This entry gives mean nearest-neighbour distance and formation energy for 20 crystals of three elements. The values come from SevenNet-l3i5+D3(BJ) calculations in SevenNet. The mean atomic mass is not a calculated result. It follows from the formula.

```
crystal,structure,mean nearest-neighbour distance (Å),mean atomic mass (u),formation energy (eV/atom)
ScAlO3,C2/m,1.8309,24,-3.329
HfSiO4,P2_1/c,1.8280,45,-3.040
MgSiO3,C2/c,1.7039,20,-2.877
HfSiO4,P-4m2,1.8844,45,-2.716
LiHF2,R-3m,1.3653,11,-2.377
ScAsO4,I4_1/amd,1.7852,31,-2.291
HfGe3O8,C2/m,1.9221,44,-2.129
Mg3PbO4,I4mm,2.0426,43,-1.960
HfTiCl8,P2,2.3205,51,-1.810
GaInO3,R3,2.0142,47,-1.739
Sn2Bi2O7,Fd-3m,2.1462,70,-1.585
Sb2CO5,Imm2,1.7115,42,-1.198
BiTeCl,P6_3mc,2.9903,124,-0.644
GaInS2,P-6m2,2.4416,62,-0.642
CuInS2,I-42d,2.3394,61,-0.546
Zn2PCl,P3m1,2.3451,49,-0.437
Ga2TeSe,P-3m1,2.5140,87,-0.411
As2Te2Se,R3m,2.7734,97,-0.053
GaB2Sb3,Cc,2.3344,76,0.297
AlB3As4,P-6m2,2.1089,45,0.627
```

Mean atomic mass and mean nearest-neighbour distance tend to rise together. Where the mean atomic mass is higher, the mean nearest-neighbour distance is mostly larger. Sn2Bi2O7 goes against this: its mean atomic mass is higher than that of Zn2PCl (70 u against 49 u), yet its mean nearest-neighbour distance is smaller (2.1462 Å against 2.3451 Å). HfSiO4 (P2_1/c) and Mg3PbO4 also break the trend. HfSiO4 (P2_1/c) has the higher mean atomic mass (45 u against 43 u), but its mean nearest-neighbour distance of 1.8280 Å is smaller than the 2.0426 Å of Mg3PbO4.